We calculated the density of states near the Fermi level and net spin moment per atom of 12 crystals that contain aluminium at the r2SCAN level with VASP. The values are listed in the table below. The atomic positions and cell parameters used were those obtained from a previous PBEsol relaxation. The mean atomic mass requires no calculation, being determined by the composition of each crystal.

| crystal | mean atomic mass (u) | DOS within 0.2 eV of the Fermi level (states/eV per atom) | net moment per atom (μB) |
|---|---|---|---|
| AlCoNiIr (Pmmm) | 84.2 | 0.778 | 0.59 |
| Mn2AlW (Heusler) | 80.2 | 1.192 | 0.93 |
| Al5Ag2IrRu (Pmm2) | 71.5 | 0.529 | 0.18 |
| TiAl3CoW (Amm2) | 61.9 | 0.536 | 0.19 |
| TiAl4Ag2Mo (P4/mmm) | 58.4 | 0.422 | 0.32 |
| Al2Co5Cu (P3m1) | 51.5 | 0.666 | 0.98 |
| La2AlRuO6 (R-3) | 50.2 | 0.421 | 0.10 |
| Mn2AlCu (Pmmm) | 50.1 | 0.609 | 1.61 |
| AlCoCu (P3m1) | 49.8 | 0.397 | 0.47 |
| CrAlCo2 (Heusler) | 49.2 | 0.598 | 0.75 |
| VMnAl2B2 (Amm2) | 30.2 | 0.277 | 0.22 |
| AlCoO3 (cubic perovskite) | 26.8 | 0.250 | 0.00 |

Mn2AlW shows the highest density of states near the Fermi level of all entries, 1.192 states/eV per atom. At the other end of the range lies AlCoO3, with 0.250 states/eV per atom. The net spin moment per atom and the density of states near the Fermi level are positively correlated in this set, in that a larger net spin moment per atom usually goes together with a higher density of states near the Fermi level. AlCoCu and Al5Ag2IrRu provide a counterexample. The net spin moment per atom of AlCoCu is larger (0.47 μB against 0.18 μB), but the density of states near the Fermi level of AlCoCu is lower (0.397 states/eV per atom against 0.529 states/eV per atom).